# Calculated minimum direct gap, effective electron mass and volume per atom: crystals that contain bromine

This table covers 7 crystals that contain bromine. For each crystal it gives minimum direct gap, effective electron mass and volume per atom, as calculated with rev-vdW-DF2 in CP2K 2026.2.

| crystal | minimum direct gap (eV) | electron mass (mₑ) | volume per atom (Å³) |
|---|---|---|---|
| SnPbI2Br2 (Pm) | 1.86 | 0.42 | 39.321 |
| BrF3 (Cmc2_1) | 2.11 | 1.49 | 15.868 |
| BaGeBr4 (P4/nmm) | 2.47 | 0.44 | 32.064 |
| Sr2H2BrCl (P4mm) | 3.94 | 0.53 | 20.573 |
| SrBrCl (Cmmm) | 4.59 | 0.39 | 36.151 |
| Na6BrCl5 (Cmmm) | 4.75 | 0.38 | 23.201 |
| SrBrF (P4/nmm) | 5.00 | 0.32 | 21.948 |

In most pairs of crystals, the one with the larger effective electron mass has the smaller minimum direct gap. One exception is Sr2H2BrCl. Its effective electron mass of 0.53 mₑ exceeds the 0.42 mₑ of SnPbI2Br2. Its minimum direct gap, 3.94 eV, is nevertheless larger than the 1.86 eV of SnPbI2Br2.